# Mean nearest-neighbour distance and density, calculated for crystals that contain lead

The table lists the mean nearest-neighbour distance and density of 17 crystals that contain lead, calculated with revTPSS in VASP. Unlike the other columns, the mean atomic mass comes from the formula alone.

\begin{tabular}{lrrrr}
\hline
crystal & structure & mean atomic mass (u) & mean nearest-neighbour distance (Å) & density (g/cm³) \\
\hline
SnPbTe2 & P4/mmm & 145.3 & 3.21 & 7.289 \\
Pb4Te3S & Pm-3m & 155.5 & 3.19 & 7.968 \\
Pb3Te2Se & P-3m1 & 159.3 & 3.16 & 8.182 \\
CdPb4Te4Se & R3m & 153.1 & 3.13 & 8.031 \\
Pb2TeS & P4/mmm & 143.5 & 3.12 & 7.808 \\
Pb3TeSe2 & Immm & 151.2 & 3.08 & 8.172 \\
Pb6Te2Se3S & Cm & 147.3 & 3.00 & 7.972 \\
Pb2SeS & Cm & 131.4 & 2.98 & 7.806 \\
Hg3PbTe4 & P-43m & 164.9 & 2.90 & 7.068 \\
Sr3PbO & Pm-3m & 97.2 & 2.80 & 5.828 \\
SnPbO3 & cubic perovskite & 74.8 & 2.22 & 8.990 \\
TiPbSeO2 & Pmm2 & 73.2 & 2.17 & 6.881 \\
CaMoPb2O6 & Fm-3m & 64.6 & 2.16 & 7.485 \\
TiPbSO2 & Amm2 & 63.8 & 2.16 & 6.813 \\
TiSnPb2O6 & P4/mmm & 67.7 & 2.14 & 8.712 \\
PbTiO3 & P4mm & 60.6 & 2.05 & 8.136 \\
Si3PbC4 & P3m1 & 42.4 & 1.91 & 5.817 \\
\hline
\end{tabular}

The mean nearest-neighbour distance of SnPbTe2 is the largest in the table, at 3.21 Å, and that of Si3PbC4 the smallest, at 1.91 Å. As a tendency, a larger mean nearest-neighbour distance goes with a higher mean atomic mass. For SnPbTe2 and Hg3PbTe4 the order is different: SnPbTe2 has the larger mean nearest-neighbour distance (3.21 Å versus 2.90 Å), while its mean atomic mass (145.3 u) is lower than that of Hg3PbTe4 (164.9 u).